The table below covers 6 crystals of space group P-62m that contain hydrogen. Its columns give the lattice parameter a, band gap and density. None of these values was measured. They come from PBEsol calculations in VASP 6.6.1. The mean atomic mass is listed for comparison. It is worked out from the formula alone.

```
crystal   a (Å)  band gap (eV)  density (g/cm³)  mean atomic mass (u)
Na2LiH6   5.382            0.0             1.12                  6.55
Ca2H3NO6  6.305            2.7             2.81                 16.10
Ca2PH3O6  6.475            1.3             2.84                 17.51
Sr2H3NO6  6.573            2.7             3.63                 24.02
Ba2H3NO6  6.891            2.6             4.17                 32.31
Y3H5C     6.203            0.0             4.28                 31.53
```

The lattice parameter a spans a range from 5.382 Å for Na2LiH6 to 6.891 Å for Ba2H3NO6. Compare the mean atomic mass with the lattice parameter a. On the whole, a higher mean atomic mass comes with a larger lattice parameter a.

Y3H5C and Ca2PH3O6 break the pattern. Y3H5C has the higher mean atomic mass, at 31.53 u against 17.51 u. Its lattice parameter a, 6.203 Å, is smaller than the 6.475 Å of Ca2PH3O6. The 3 crystals that contain nitrogen have a mean lattice parameter a of 6.590 Å. For the others the mean is 6.020 Å. Look at Ca2H3NO6 6.305 Å, Sr2H3NO6 6.573 Å, Ba2H3NO6 6.891 Å. One element goes down the group, and the lattice parameter a grows step by step.